# Crystals of three elements and their calculated band gaps

For 7 crystals of three elements, the band gaps were obtained from HSE06@PBE calculations carried out in GPAW, and the results are compiled below. The geometries used here were obtained from an earlier relaxation with r2SCAN. Unlike the other quantities, the mean atomic mass is fixed by the chemical formula and requires no calculation.

| crystal | band gap (eV) | mean atomic mass (u) |
|---|---|---|
| Al4Sb3As (Pmm2) | 1.413 | 68.5 |
| K4HgP2 (R-3m) | 1.589 | 59.8 |
| Ba2PCl (R-3m) | 1.930 | 85.3 |
| ZnGeO3 (R-3c) | 3.425 | 37.2 |
| ZnBe2Br6 (C222) | 4.867 | 62.5 |
| KCdF3 (cubic perovskite) | 5.030 | 41.7 |
| SiGeO4 (P-3m1) | 5.913 | 27.5 |

Crystals with a higher mean atomic mass tend to show a smaller band gap. An exception is provided by Ba2PCl and Al4Sb3As: Ba2PCl has the higher mean atomic mass (85.3 u against 68.5 u), yet its band gap is larger (1.930 eV against 1.413 eV). With 5.913 eV, the band gap of SiGeO4 is the largest in the set. The smallest band gap, 1.413 eV, is calculated for Al4Sb3As.